Results for crystals of space group Fm-3m that contain platinum: longitudinal speed of sound and lattice parameter a

The following 16 crystals of space group Fm-3m that contain platinum were calculated with PET-OMat-S. The program was UPET. The table shows their longitudinal speed of sound and lattice parameter a.

```
crystal	longitudinal speed of sound (km/s)	a (Å)
Cs2PtCl6	2.34	10.582
Rb2PtCl6	2.53	10.232
K2PtCl6	2.69	10.011
Au7Pt	3.04	8.255
Pt7Sb	3.59	8.040
AuPt7	3.78	7.973
CuPt7	3.85	7.860
AgPt7	3.92	7.956
CoPt7	3.96	7.859
LiPt7	4.00	7.848
MnFePt6	4.16	7.834
Al7Pt	5.00	7.939
Co7Pt	5.24	7.189
FeNi6Pt	5.36	7.190
CoNi6Pt	5.45	7.168
MnNi6Pt	5.48	7.216
```

- At the top of the range lies MnNi6Pt, with a longitudinal speed of sound of 5.48 km/s. At the bottom lies Cs2PtCl6, with 2.34 km/s.
- The longitudinal speed of sound and the lattice parameter a tend to move in opposite directions. Where the longitudinal speed of sound is higher, the lattice parameter a is mostly smaller.
- Not every pair follows this. Al7Pt has a longitudinal speed of sound of 5.00 km/s, and CoPt7 one of 3.96 km/s. The lattice parameter a of Al7Pt is larger, however, at 7.939 Å compared with 7.859 Å.
- In the series K2PtCl6 2.69 km/s, Rb2PtCl6 2.53 km/s, Cs2PtCl6 2.34 km/s, one element is replaced by the next one down its group. With each step, the longitudinal speed of sound decreases.